### Outward shift of the neighbours and maximum shift of a host atom for a set of point defects in crystals that contain indium

Below are 10 point defects in crystals that contain indium with their outward shift of the neighbours and maximum shift of a host atom, as calculated using VASP with PBEsol.

```
crystal     crystal structure                                                defect  mean outward shift of neighbours (Å)  max. shift of a host atom (Å)
Mn2In2O7                Fd-3m                          Mn vacancy, cell of 43 atoms                                 0.315                          0.532
GaIn3AsN3                P3m1                          Ga vacancy, cell of 31 atoms                                 0.299                          0.726
GaInSbAs                 Pmm2                   Sb-on-As antisite, cell of 32 atoms                                 0.140                          0.142
AlGaIn2As4               P3m1                   In-on-Ga antisite, cell of 32 atoms                                 0.118                          0.147
Y2InN3                 I4/mmm    N vacancy (next to 1 In and 5 Y), cell of 29 atoms                                 0.070                          0.141
Sc2Al2InN5               R-3m   N vacancy (next to 3 Al and 3 Sc), cell of 39 atoms                                 0.066                          0.081
AlGaIn2O4               P-3m1            O vacancy (next to 3 Ga), cell of 31 atoms                                 0.042                          0.254
Al2GaInP4                 R3m                    P-on-Ga antisite, cell of 32 atoms                                -0.042                          0.135
AlInAs2                   R3m  As vacancy (next to 1 Al and 3 In), cell of 27 atoms                                -0.276                          0.523
InSb              zinc blende                          In vacancy, cell of 31 atoms                                -0.499                          0.499
```

Maximum shift of a host atom ranges from 0.081 Å for the N vacancy in Sc2Al2InN5 up to 0.726 Å for the Ga vacancy in GaIn3AsN3. There is no evident trend linking outward shift of the neighbours to maximum shift of a host atom in the data below. For the Mn vacancy in Mn2In2O7 and the As vacancy in AlInAs2, maximum shift of a host atom is almost identical at 0.532 Å and 0.523 Å, whereas outward shift of the neighbours differs clearly, at 0.315 Å and -0.276 Å.